For 12 crystals that contain neodymium, the mean nearest-neighbour distance and density were calculated with CHGNet 0.3.0, using the chgnet package, and are collected in the following table.

| crystal | mean nearest-neighbour distance (Å) | density (g/cm³) |
|---|---|---|
| LiNdSO (P4/nmm) | 2.3812 | 4.9 |
| LaNd3Zr4O14 (R-3m) | 2.1810 | 6.1 |
| NdS (rock salt) | 2.8760 | 6.2 |
| Ba2NdSbO6 (R-3) | 2.2170 | 6.5 |
| NdOF (R-3m) | 2.4310 | 6.5 |
| Nd2FeO4 (I4/mmm) | 2.1154 | 7.1 |
| Nd2CoO4 (I4/mmm) | 2.1215 | 7.3 |
| Nd2NiO4 (I4/mmm) | 2.1151 | 7.4 |
| Nd2CuO4 (I4/mmm) | 2.1204 | 7.5 |
| NdRh2Si2 (I4/mmm) | 2.5760 | 7.8 |
| NdFeNi4 (P-6m2) | 2.5188 | 8.4 |
| NdRh3B (Pm-3m) | 2.3088 | 9.9 |

In this table, the density does not follow the mean nearest-neighbour distance in any clear way. A mean density of 6.7 g/cm³ is found for the 8 crystals that contain oxygen, compared with 8.1 g/cm³ for the rest.